This table collects calculated densities of states near the Fermi level for 11 crystals of three elements. The calculations were carried out in VASP with SCAN. The geometries come from an earlier relaxation with PBE. It should be said that the mean atomic mass is taken from the formula and is not an output of the calculations.

| crystal | DOS within 0.2 eV of the Fermi level (states/eV per atom) | mean atomic mass (u) |
|---|---|---|
| Cu3AuSn4 (P2/m) | 0.324 | 108 |
| GePb2C (P6_3mc) | 0.378 | 125 |
| GaAuSe2 (R3m) | 0.216 | 106 |
| AgAuBi2 (Immm) | 0.435 | 181 |
| FeAuSe2 (R3m) | 0.818 | 103 |
| B2SbN (R3m) | 0.181 | 39 |
| MnAl2Fe (P4/mmm) | 0.728 | 41 |
| MnFeNi6 (P4/mmm) | 0.435 | 58 |
| ZnSiSb2 (R3m) | 0.206 | 84 |
| Zr3TiN4 (Pm-3m) | 0.386 | 47 |
| PdPtBr8 (Imm2) | 0.769 | 94 |

- Looking at the density of states near the Fermi level, the two ends of the range are FeAuSe2 at 0.818 states/eV per atom and B2SbN at 0.181 states/eV per atom.
- No clear trend links the density of states near the Fermi level to the mean atomic mass in this set of results.
- The mean density of states near the Fermi level is 0.660 states/eV per atom for the 3 crystals that contain iron and 0.362 states/eV per atom for all the others.